For 7 films with (110) faces that contain tin, the surface energy relative to the bulk and H2 and electron affinity shown below come from calculations with PBE, run in GPAW.

| crystal | crystal structure | film | surface energy against bulk and H2 (J/m²) | electron affinity (eV) |
|---|---|---|---|---|
| Sn(110) | diamond | 11.7 Å, H-capped | 0.46 | 4.43 |
| Ge5Sn(110) | C2/m | 7.9 Å, H-capped | 0.43 | 3.54 |
| GeSn(110) | zinc blende | 6.6 Å, H-capped | 0.42 | 3.81 |
| SiGe2Sn(110) | I-42d | 8.4 Å, H-capped | 0.34 | 3.57 |
| SiSn(110) | zinc blende | 8.6 Å, H-capped | 0.28 | 3.47 |
| Si2Sn(110) | Imma | 3.9 Å, H-capped | 0.19 | 2.76 |
| SnC(110) | zinc blende | 3.6 Å, H-capped | -0.26 | 2.15 |

As a rule, surface energy relative to the bulk and H2 and electron affinity rise together in this table. The tendency has exceptions, among them Ge5Sn(110) and GeSn(110). Although the surface energy relative to the bulk and H2 of Ge5Sn(110) is higher, at 0.43 J/m² against 0.42 J/m², its electron affinity is smaller: 3.54 eV against 3.81 eV.